This table reports the Poisson's ratio, lattice parameter a and Debye temperature of 11 crystals of space group P-31m that contain oxygen, calculated with PBEsol using the unnamed plane-wave code.

| crystal | Poisson's ratio | a (Å) | elastic Debye temperature (K) |
|---|---|---|---|
| Y6O | 0.257 | 6.18 | 279 |
| SrBi2O6 | 0.304 | 5.57 | 300 |
| ThHf2O6 | 0.319 | 5.42 | 388 |
| ThSn2O6 | 0.327 | 5.36 | 409 |
| CaRh2O6 | 0.316 | 5.16 | 415 |
| CaRu2O6 | 0.317 | 5.20 | 422 |
| Sc6O | 0.254 | 5.63 | 430 |
| ThZr2O6 | 0.320 | 5.46 | 443 |
| CaCo2O6 | 0.308 | 4.81 | 527 |
| Mn2ZnO6 | 0.307 | 4.78 | 581 |
| ZrGe2O6 | 0.277 | 4.88 | 680 |

The smallest lattice parameter a is found for Mn2ZnO6 (4.78 Å), the largest lattice parameter a for Y6O (6.18 Å). Crystals with a higher Debye temperature tend to have a smaller lattice parameter a. An exception is Sc6O: its Debye temperature (430 K) is higher than that of ThHf2O6 (388 K), yet its lattice parameter a, 5.63 Å, is larger than that of ThHf2O6 (5.42 Å).